In what follows, 6 crystals of space group Fm-3m are compared by their Young's modulus and mean nearest-neighbour distance, all calculated with LDA in GPAW. Not all of these crystals are necessarily makeable, and calculations of this kind do not settle the question. Some exist only on paper.

\begin{tabular}{lrr}
\hline
crystal & Young's modulus (GPa) & mean nearest-neighbour distance (Å) \\
\hline
Cs2NaBiF6 & 57 & 2.415 \\
Cs2NaFeF6 & 68 & 2.190 \\
Sc6InSnB2 & 166 & 2.470 \\
Ba2ZrSnO6 & 257 & 2.220 \\
Ba2NbAlO6 & 282 & 2.123 \\
Ba2ZrTiO6 & 282 & 2.154 \\
\hline
\end{tabular}

Between Ba2NbAlO6 and Sc6InSnB2 lies the full spread in mean nearest-neighbour distance, from 2.123 Å to 2.470 Å. As a rule, the Young's modulus tends to be lower where the mean nearest-neighbour distance is larger. For Sc6InSnB2, the mean nearest-neighbour distance of 2.470 Å exceeds the 2.415 Å of Cs2NaBiF6, yet its Young's modulus is higher, 166 GPa against 57 GPa, contrary to the trend.